The following 17 films with (010) faces were calculated with PBEsol in GPAW. The table gives their density of states near the Fermi level and mean nearest-neighbour distance.

```
crystal         crystal structure    film  DOS within 0.2 eV of the Fermi level (states/eV per atom)  mean nearest-neighbour distance (Å)
TiIrO4(010)                  Cmmm   9.7 Å                                                       0.52                               1.9268
HfNb2MoC4(010)               C2/m   6.3 Å                                                       0.43                               2.0905
TiTaNbC3(010)                Imm2   8.8 Å                                                       0.24                               2.1155
Zr3MoC4(010)                 C2/m   8.1 Å                                                       0.34                               2.1416
CoPtSiGe(010)              Pmc2_1   6.0 Å                                                       0.55                               2.2983
Al5CoNi(010)                   Cm   4.2 Å                                                       0.74                               2.4148
NiCu5(010)                   C2/m   7.5 Å                                                       0.46                               2.4511
TaNb3AsP3(010)                 Cm   8.4 Å                                                       0.64                               2.4695
TiSi(010)                    Pnma   3.6 Å                                                       0.87                               2.4755
TiNbSi4(010)               P2_1/m   5.4 Å                                                       0.49                               2.4789
ZrPtSi2(010)               Pmn2_1  11.5 Å                                                       0.47                               2.5097
HfTiSi2(010)               P2_1/m   3.7 Å                                                       0.72                               2.5286
ReW3(010)                    Immm   4.4 Å                                                       0.85                               2.5609
InCoAuBi(010)              Pmn2_1   7.1 Å                                                       0.88                               2.6248
ScCu(010)                    Cmcm  14.8 Å                                                       0.90                               2.6446
HfTiGe2(010)                 Amm2   7.6 Å                                                       0.77                               2.6685
Al3Ga2(010)                  Immm   4.1 Å                                                       0.58                               2.7510
```

Of the crystals in the table, ScCu(010) has the highest density of states near the Fermi level, at 0.90 states/eV per atom, and TiTaNbC3(010) has the lowest density of states near the Fermi level, at 0.24 states/eV per atom. Ranked by mean nearest-neighbour distance, the crystals largely follow the same ranking in density of states near the Fermi level, but the match is not exact.

The tendency does not hold for Al3Ga2(010) and TiSi(010). Although Al3Ga2(010) has a larger mean nearest-neighbour distance (2.7510 Å against 2.4755 Å), its density of states near the Fermi level is lower (0.58 states/eV per atom against 0.87 states/eV per atom). Crystals that contain carbon, 3 in total, average 0.34 states/eV per atom in density of states near the Fermi level, compared with 0.67 states/eV per atom for the remaining ones.